# Table of density and volume per atom for crystals of three elements

For 8 crystals of three elements, the table gives the density and volume per atom as calculated with MACE-MPA-0 in MACE. Unlike the other columns, the mean atomic mass is not a calculated result but follows from the formula.

| crystal | structure | mean atomic mass (u) | density (g/cm³) | volume per atom (Å³) |
|---|---|---|---|---|
| Si4GeC3 | Amm2 | 27.6 | 3.6 | 12.902 |
| LaY3O6 | P3m1 | 50.2 | 5.7 | 14.545 |
| WSiC2 | P6_3mc | 59.0 | 8.5 | 11.483 |
| Na2Ge2Se5 | Cmcm | 65.1 | 3.7 | 28.901 |
| ZrPt7Si8 | Pm | 105.1 | 11.1 | 15.749 |
| Ni3Sn3Bi | Cm | 105.9 | 9.2 | 19.102 |
| Ba2AgSb | Heusler | 126.1 | 5.6 | 37.483 |
| Hf2VRu | P4/mmm | 127.2 | 12.0 | 17.590 |

- The mean atomic mass and the volume per atom mostly go up together in this table.
- Compare Hf2VRu and Na2Ge2Se5. The mean atomic mass of Hf2VRu is higher, 127.2 u against 65.1 u, but its volume per atom is smaller: 17.590 Å³ against 28.901 Å³.
- The volume per atom is largest for Ba2AgSb and smallest for WSiC2: 37.483 Å³ against 11.483 Å³.
- Splitting the table, we find a mean volume per atom of 13.378 Å³ among the 3 crystals that contain silicon and 23.524 Å³ among the remaining ones.